The values in the table are not measured but calculated: maximum shift of a host atom and outward shift of the neighbours for 6 point defects in crystals that contain bismuth, obtained with r2SCAN in the unnamed code.

\begin{tabular}{lrrrr}
\hline
crystal & crystal structure & defect & max. shift of a host atom (Å) & mean outward shift of neighbours (Å) \\
\hline
CuBi & NiAs type & Bi vacancy, cell of 31 atoms & 0.11 & 0.053 \\
Bi5SbTe9 & – & Bi-on-Te antisite (site 7 of 9), sheet, cell of 30 atoms & 0.13 & -0.097 \\
PtBi2 & P31m & Bi vacancy (site 1 of 3), cell of 26 atoms & 0.13 & -0.088 \\
LiRuBi2O6 & P2\_1/c & Li vacancy, cell of 39 atoms & 0.25 & 0.087 \\
SiBiTe3 & – & Si-on-Bi antisite, sheet, cell of 30 atoms & 0.26 & -0.260 \\
Zn2BiSbO6 & R-3 & Zn vacancy, cell of 39 atoms & 0.34 & 0.176 \\
\hline
\end{tabular}

Of the crystals in the table, the Zn vacancy in Zn2BiSbO6 has the largest outward shift of the neighbours, 0.176 Å, and the Si-on-Bi antisite in SiBiTe3 the smallest, −0.260 Å. Knowing the maximum shift of a host atom of a crystal here tells us little about its outward shift of the neighbours.